### The volume per atom, formation energy and band gap of crystals that contain fluorine

The table lists the volume per atom, formation energy and band gap of 18 crystals that contain fluorine, all calculated with PBEsol in GPAW.

<table>
<tr><th>crystal</th><th>structure</th><th>volume per atom (Å³)</th><th>formation energy (eV/atom)</th><th>band gap (eV)</th></tr>
<tr><td>ZnCd2Br4F2</td><td>P4/mmm</td><td>27.0</td><td>-1.25</td><td>1.28</td></tr>
<tr><td>In2BiF</td><td>P4/nmm</td><td>24.8</td><td>-0.77</td><td>0.00</td></tr>
<tr><td>SrCdBiF</td><td>P4/nmm</td><td>23.8</td><td>-1.69</td><td>0.42</td></tr>
<tr><td>In2SbF</td><td>P4/nmm</td><td>23.8</td><td>-0.77</td><td>0.00</td></tr>
<tr><td>CsTlF2</td><td>P4/mmm</td><td>23.8</td><td>-2.10</td><td>2.87</td></tr>
<tr><td>Rb3CeF6</td><td>Fm-3m</td><td>23.4</td><td>-3.11</td><td>0.00</td></tr>
<tr><td>MnTlF4</td><td>P-43m</td><td>21.1</td><td>-1.89</td><td>0.00</td></tr>
<tr><td>K2SnPbF6</td><td>P4/mmm</td><td>20.8</td><td>-2.38</td><td>1.90</td></tr>
<tr><td>TiSnF6</td><td>Fm-3m</td><td>19.1</td><td>-2.96</td><td>2.50</td></tr>
<tr><td>GaInTl2F6</td><td>Fm-3m</td><td>17.5</td><td>-2.05</td><td>1.99</td></tr>
<tr><td>Rb2ZrF6</td><td>P-3m1</td><td>17.1</td><td>-3.42</td><td>7.03</td></tr>
<tr><td>CaHgF4</td><td>Cmmm</td><td>16.3</td><td>-2.64</td><td>2.61</td></tr>
<tr><td>BaCdF4</td><td>R-3m</td><td>16.1</td><td>-2.94</td><td>3.83</td></tr>
<tr><td>KNa2AlF6</td><td>Fm-3m</td><td>15.1</td><td>-2.97</td><td>5.33</td></tr>
<tr><td>Sr3MgHF7</td><td>Amm2</td><td>14.5</td><td>-3.33</td><td>4.10</td></tr>
<tr><td>Ti2NClF2</td><td>Pmmm</td><td>13.2</td><td>-2.34</td><td>0.00</td></tr>
<tr><td>MgCdF4</td><td>Cmmm</td><td>13.1</td><td>-2.80</td><td>4.07</td></tr>
<tr><td>ZrCdF6</td><td>R-3m</td><td>9.8</td><td>-2.66</td><td>4.37</td></tr>
</table>

A higher formation energy usually goes with a smaller band gap, although the trend is not strict. Compare CsTlF2 with Rb3CeF6: the formation energy of CsTlF2, -2.10 eV/atom, exceeds that of Rb3CeF6, -3.11 eV/atom, yet the band gap of CsTlF2, 2.87 eV, is larger than the 0.00 eV of Rb3CeF6.

For TiSnF6 the formation energy is -2.96 eV/atom and for KNa2AlF6 it is -2.97 eV/atom, almost the same, but the band gap reaches 2.50 eV and 5.33 eV respectively. A mean formation energy of -1.20 eV/atom characterizes the 3 crystals that contain indium, while the remaining crystals average -2.57 eV/atom.

PBEsol usually gives band gaps that are smaller than the measured values.